Computed formation energy, density and volume per atom for a set of crystals that contain rhodium

Here you find 7 crystals that contain rhodium with their formation energy, density and volume per atom, each calculated with HSE06 in the unnamed plane-wave code.

\begin{tabular}{lrrrr}
\hline
crystal & structure & formation energy (eV/atom) & density (g/cm³) & volume per atom (Å³) \\
\hline
Rh2B & Pnnm & -0.3896 & 10.241 & 11.709 \\
Al3Rh5 & Cmmm & -0.9637 & 9.246 & 13.367 \\
VRh3 & Cu3Au type & -0.5017 & 11.307 & 13.205 \\
Cu7Rh & Fm-3m & -0.0086 & 9.295 & 12.232 \\
Al3Rh & P6\_3/mmc & -0.8030 & 5.061 & 15.080 \\
Al5Rh & I4/mcm & -0.5524 & 4.009 & 16.416 \\
Al3NiRh2 & P4/mmm & -1.1286 & 7.549 & 12.665 \\
\hline
\end{tabular}

As the density rises, the volume per atom tends to fall. VRh3 does not fit this tendency: its density is higher than that of Cu7Rh (11.307 g/cm³ against 9.295 g/cm³), yet its volume per atom is larger, 13.205 Å³ against 12.232 Å³. The heavier atoms of VRh3 explain why it is denser than Cu7Rh despite its larger volume per atom. Its mean atomic mass is 89.9 u, compared with 68.5 u for Cu7Rh. Of all entries, VRh3 shows the highest density (11.307 g/cm³) and Al5Rh the lowest (4.009 g/cm³). The 4 crystals that contain aluminium have a mean density of 6.466 g/cm³. The others average 10.281 g/cm³.